## Band gaps of crystals of space group C2/m: calculated values

We calculated the band gaps of 7 crystals of space group C2/m with PW91, running GPAW 26.7.0, and the values are set out in the table below. Before these calculations, the structures had been relaxed with a different method, PBE. The mean atomic mass was derived from the formula of each crystal rather than from the calculations.

| crystal | band gap (eV) | mean atomic mass (u) |
|---|---|---|
| In2O3 | 0.64 | 55.5 |
| Hf3SiO8 | 2.75 | 57.6 |
| Ti3Bi4O12 | 1.82 | 61.7 |
| Al5Cu3Au2 | 0.00 | 71.9 |
| Sb4Te3S3 | 0.33 | 96.6 |
| WAs2 | 0.00 | 111.2 |
| AgAuPd2 | 0.00 | 129.4 |

For the 3 crystals that contain oxygen, the mean band gap was 1.74 eV. For the rest of the table it was 0.08 eV. Where the mean atomic mass was higher, the band gap was mostly smaller. An exception was found in Hf3SiO8 and In2O3. Although the mean atomic mass was higher for Hf3SiO8 (57.6 u) than for In2O3 (55.5 u), the band gap of Hf3SiO8 was larger: 2.75 eV against 0.64 eV.